### Volume per atom and density of crystals of space group P3m1

This table lists the volume per atom and density of 8 crystals of space group P3m1. The values were calculated with PBE in the unnamed plane-wave code. The mean atomic mass depends only on the chemical formula. It is therefore not a calculated property.

```
crystal   volume per atom (Å³)  mean atomic mass (u)  density (g/cm³)
BaS                       32.8                 84.70              4.3
Cd5HgSe6                  29.9                103.04              5.7
Zn2CdSe3                  25.6                 80.01              5.2
Zn2CdS3                   22.0                 56.56              4.3
Si5Ge                     21.0                 35.51              2.8
AuBCl                     20.7                 81.08              6.5
Mg2Si3N                   16.1                 24.48              2.5
Zn2CdO3                   13.7                 48.53              5.9
```

Of all crystals in the table, BaS has the largest volume per atom, at 32.8 Å³. Zn2CdO3 has the smallest volume per atom, at 13.7 Å³. When the volume per atom is larger, the mean atomic mass is usually higher too. One exception can be seen when Zn2CdS3 is compared with AuBCl. Zn2CdS3 has the larger volume per atom, 22.0 Å³ against 20.7 Å³. But its mean atomic mass is lower, 56.56 u against 81.08 u. Si5Ge and AuBCl have nearly the same volume per atom, 21.0 Å³ and 20.7 Å³. Their mean atomic mass, however, is clearly different: 35.51 u against 81.08 u. PBE usually gives volumes slightly larger than measured. So the densities come out slightly too low.